Results for crystals that contain cadmium: volumes per atom

The values of volumes per atom shown here for 12 crystals that contain cadmium were obtained from calculations with PET-OMAD-S, run in UPET 0.3.1. The mean atomic mass in the table comes from the formula of each crystal rather than from the calculations.

```json
[
  {"crystal": "Ca4Cd4As3PCl4 (P-6m2)", "mean atomic mass (u)": 62.97, "volume per atom (Å³)": 27.4},
  {"crystal": "Mg5CdTe3Se2S (Cm)", "mean atomic mass (u)": 67.23, "volume per atom (Å³)": 29.2},
  {"crystal": "ZnCd4Se5 (R3m)", "mean atomic mass (u)": 90.99, "volume per atom (Å³)": 27.0},
  {"crystal": "Cs2CdPbBr3Cl3 (R-3m)", "mean atomic mass (u)": 93.15, "volume per atom (Å³)": 33.9},
  {"crystal": "CdHgS2 (P6_3mc)", "mean atomic mass (u)": 94.28, "volume per atom (Å³)": 25.0},
  {"crystal": "InCdGe (half-Heusler)", "mean atomic mass (u)": 99.95, "volume per atom (Å³)": 24.6},
  {"crystal": "Zn4GaCdOs2 (R-3m)", "mean atomic mass (u)": 103.01, "volume per atom (Å³)": 14.3},
  {"crystal": "InCd (P4/nmm)", "mean atomic mass (u)": 113.61, "volume per atom (Å³)": 23.3},
  {"crystal": "Cd2BiCl (R3m)", "mean atomic mass (u)": 117.31, "volume per atom (Å³)": 34.0},
  {"crystal": "Al2Cd3Pt3 (Pmm2)", "mean atomic mass (u)": 122.05, "volume per atom (Å³)": 16.3},
  {"crystal": "In8CdAu (C222)", "mean atomic mass (u)": 122.79, "volume per atom (Å³)": 25.0},
  {"crystal": "Cd3HgTe4 (P3m1)", "mean atomic mass (u)": 131.03, "volume per atom (Å³)": 34.4}
]
```

No clear connection between volume per atom and mean atomic mass can be seen among these crystals.